## Point defects in crystals that contain gold: calculated change in volume per atom and substitution energy

For 8 point defects in crystals that contain gold I calculated the change in volume per atom and substitution energy with HSE06 in the unnamed code. The results are in the table that follows.

```
crystal,crystal structure,defect,change in volume (%),substitution energy (eV)
Nb3Au2,I4/mmm,"Pt-doped, cell of 25 atoms",-0.4,-0.878
AuSnSb,P2_13,"S-doped, cell of 24 atoms",-1.1,-0.001
Au5Sn,R32,"Mn-doped, cell of 24 atoms",0.0,-0.756
CaAu2Ge2,I4/mmm,"Al-doped, cell of 25 atoms",-0.1,-0.415
Ti3Au,Pm-3n,"Hf-doped, cell of 32 atoms",1.1,0.261
Sr2AlGa3Au4,C222,"Ag-doped, cell of 30 atoms",0.2,0.963
AuSn,NiAs type,"Pd-doped, cell of 32 atoms",-0.8,-1.030
SrGa2Au2,Cmme,"Hg-doped, cell of 30 atoms",1.7,0.481
```

Of all entries, Hg-doped SrGa2Au2 shows the largest change in volume per atom (1.7 %), while S-doped AuSnSb shows the smallest change in volume per atom (-1.1 %). Crystals with a higher substitution energy tend to have a larger change in volume per atom as well, though not in every case. Not every crystal fits. Compared with Pt-doped Nb3Au2, S-doped AuSnSb has a higher substitution energy (-0.001 eV versus -0.878 eV) but a smaller change in volume per atom (-1.1 % versus -0.4 %). Crystals that contain tin (3 of them) average -0.6 % in change in volume per atom, while the remaining ones average 0.5 %. All defects here are neutral. Their energies refer to atoms exchanged with the pure elements.